For 7 crystals that contain phosphorus we calculated the net spin moment per atom and density of states near the Fermi level with LDA in GPAW. The values are set out in the following table. Structural relaxation was carried out separately, with PBE+D3(BJ), prior to these calculations. The mean atomic mass is derived from the formula, not from the calculations.

| crystal | structure | net moment per atom (μB) | mean atomic mass (u) | DOS within 0.2 eV of the Fermi level (states/eV per atom) |
|---|---|---|---|---|
| TiPSe3 | R-3 | 0.086 | 63.15 | 0.8 |
| TiPTe3 | R-3 | 0.107 | 92.33 | 0.9 |
| VAgP2Se6 | C2 | 0.200 | 69.46 | 0.5 |
| V2AsPS6 | Cm | 0.396 | 40.01 | 0.6 |
| Mo2PTe2 | R-3m | 0.000 | 95.61 | 1.1 |
| TaFeP2I2 | P-6m2 | 0.190 | 92.09 | 0.6 |
| VSbP2Cl2 | P-6m2 | 0.000 | 50.93 | 0.5 |

There is a general tendency for the density of states near the Fermi level to be higher where the mean atomic mass is higher. This does not hold for every pair. VAgP2Se6 has the higher mean atomic mass (69.46 u against 40.01 u for V2AsPS6), yet its density of states near the Fermi level is lower: 0.5 states/eV per atom against 0.6 states/eV per atom.